Calculated values of heat capacity at 300 K, transverse speed of sound and mean nearest-neighbour distance follow for 10 crystals of space group P-43m. Method: PBEsol. Program: VASP 6.6.1.

| crystal | isobaric heat capacity at 300 K (J/(K·mol of atoms)) | transverse speed of sound (km/s) | mean nearest-neighbour distance (Å) |
|---|---|---|---|
| Cu3AgI4 | 24.70 | 1.46 | 2.61 |
| Cd3HgTe4 | 24.45 | 1.48 | 2.81 |
| GaIn3As4 | 23.76 | 2.27 | 2.54 |
| Nb4Fe4Sb3As | 22.97 | 3.23 | 2.51 |
| Ga4As3N | 22.69 | 2.81 | 2.20 |
| Zn4SeO3 | 21.62 | 2.42 | 2.06 |
| Ga4SbN3 | 21.57 | 2.57 | 2.10 |
| Al4As3N | 21.16 | 3.47 | 2.16 |
| Al4AsN3 | 18.51 | 4.38 | 2.01 |
| B4As3N | 16.20 | 5.38 | 1.83 |

A higher transverse speed of sound tends to go with a lower heat capacity at 300 K, though not in every case. Nb4Fe4Sb3As and Zn4SeO3 are an exception. The transverse speed of sound of Nb4Fe4Sb3As, 3.23 km/s, exceeds that of Zn4SeO3, 2.42 km/s, yet the heat capacity at 300 K of Nb4Fe4Sb3As is higher: 22.97 J/(K·mol of atoms) against 21.62 J/(K·mol of atoms). In the series B4As3N 5.38 km/s, Al4As3N 3.47 km/s, Ga4As3N 2.81 km/s, one element moves down a group and the transverse speed of sound falls at each step.